### Computed distance to the site's neighbours, maximum gap near the Fermi level and change in volume per atom of selected phosphorus-doped crystals

Using PBE as implemented in GPAW 26.7.0, the distance to the site's neighbours, maximum gap near the Fermi level and change in volume per atom of 10 phosphorus-doped crystals were calculated. The results are shown below.

```
crystal,crystal structure,defect,mean distance to neighbours (Å),max. gap near the Fermi level (eV),change in volume (%)
Cu3AsS4,Pmn2_1,"P-doped, cell of 32 atoms",2.1271,0.480,-1.40
Te2Se,C2,"P-doped, cell of 27 atoms",2.4618,0.273,-2.47
BaSr2MgGe2O8,P-3m1,"P-doped, cell of 28 atoms",2.2005,2.181,4.39
BAs,wurtzite,"P-doped, cell of 36 atoms",1.9971,1.137,-0.92
Si3Ge2,R-3m,"P-doped, cell of 30 atoms",2.4167,0.453,-0.63
ZnSe,I-4m2,"P-doped, −1% biaxial strain in the (001) plane, cell of 32 atoms",2.3218,1.186,-0.64
C,diamond,"P-doped, cell of 54 atoms",1.7073,3.697,2.88
Si7Ge3,R3m,"P-doped, cell of 30 atoms",2.3520,0.439,-1.13
Li2S,Immm,"P-doped, +3.6% biaxial strain in the (110) plane, cell of 24 atoms",2.5592,2.191,-0.05
Si4Ge,R3m,"P-doped, cell of 30 atoms",2.3665,0.478,-0.64
```

Among these crystals, P-doped C has the largest maximum gap near the Fermi level, at 3.697 eV, and P-doped Te2Se the smallest, at 0.273 eV. Taken as a whole, the table shows a tendency for the change in volume per atom to be larger in crystals whose maximum gap near the Fermi level is larger. For P-doped BAs (maximum gap near the Fermi level 1.137 eV, change in volume per atom −0.92 %) and P-doped Si3Ge2 (maximum gap near the Fermi level 0.453 eV, change in volume per atom −0.63 %), the tendency fails: the larger maximum gap near the Fermi level belongs to P-doped BAs, yet its change in volume per atom is smaller. For the 3 crystals in the table that contain silicon, the mean maximum gap near the Fermi level comes to 0.457 eV. The remaining crystals have a mean of 1.592 eV.